# Computed density and formation energy for crystals of space group Immm

The density and formation energy in this table rest on calculations with MACE-MPA-0 in MACE 0.3.16 and cover 11 crystals of space group Immm. The formula gives the mean atomic mass directly. It is not an outcome of the calculations.

```
crystal    mean atomic mass (u)  density (g/cm³)  formation energy (eV/atom)
V3B4                      28.01             5.40                      -0.817
Lu2AlSi2                  86.62             7.52                      -0.702
TiNb3O8                   37.88             5.30                      -2.738
ZrHf2Se6                 102.45             7.36                      -1.013
Hf2SnO6                   63.52             9.60                      -2.958
ZrHf2C3                   80.71            10.48                      -0.974
Mg3Cd2O5                  37.77             5.56                      -2.104
In3Cu                    102.00             7.31                       0.061
Zr2TiO6                   36.26             5.58                      -3.253
Zr2HfTiO8                 44.73             5.93                      -3.434
NbCr2N3                   39.82             6.99                      -0.569
```

The density and the mean atomic mass mostly rise together: a higher density usually comes with a higher mean atomic mass. Compared with In3Cu, Hf2SnO6 has a higher density (9.60 g/cm³ against 7.31 g/cm³) and still a mean atomic mass that is lower (63.52 u against 102.00 u).

The volume per atom explains why In3Cu is less dense than Hf2SnO6 despite its heavier atoms. It is 23.178 Å³ for In3Cu and 10.991 Å³ for Hf2SnO6. Likewise, ZrHf2C3 has a higher density than ZrHf2Se6 (10.48 g/cm³ against 7.36 g/cm³) and still a lower mean atomic mass (80.71 u against 102.45 u). ZrHf2Se6 has the heavier atoms, yet ZrHf2C3 has the higher density. The reason is the larger volume per atom of ZrHf2Se6, 23.128 Å³ compared with 12.792 Å³. A mean density of 8.34 g/cm³ holds for the 4 crystals that contain hafnium, against 6.24 g/cm³ for the rest. Of all entries, ZrHf2C3 has the highest density (10.48 g/cm³) and TiNb3O8 the lowest density (5.30 g/cm³).